# Calculated band gap and lattice parameter c of crystals of space group I-42d that contain selenium

In the table, 12 crystals of space group I-42d that contain selenium are listed together with their band gap and lattice parameter c, obtained from PBE calculations performed in the unnamed plane-wave code.

| crystal | band gap (eV) | c (Å) |
|---|---|---|
| InAgSe2 | 0.0 | 12.0736 |
| InCuSe2 | 0.0 | 11.8108 |
| HfSe2 | 2.0 | 10.8972 |
| AlAgSe2 | 1.1 | 11.1239 |
| LiInSe2 | 1.6 | 11.8641 |
| AlCuSe2 | 0.8 | 11.1555 |
| GeSe2 | 1.6 | 9.6469 |
| SiSe2 | 2.4 | 9.2066 |
| GaAgSe2 | 0.2 | 11.2641 |
| GaCuSe2 | 0.0 | 11.2602 |
| SnSe2 | 1.3 | 10.4629 |
| KInSe2 | 1.4 | 9.6356 |

When the crystals are compared in pairs, the one with the larger lattice parameter c usually has the smaller band gap. A counterexample is LiInSe2, whose lattice parameter c (11.8641 Å) is larger than that of AlCuSe2 (11.1555 Å) but whose band gap (1.6 eV) is larger than the value for AlCuSe2 (0.8 eV). A comparison of InCuSe2 and LiInSe2 shows that a similar lattice parameter c (11.8108 Å, 11.8641 Å) does not imply a similar band gap (0.0 eV, 1.6 eV).

It should be kept in mind that PBE usually underestimates band gaps relative to measured values.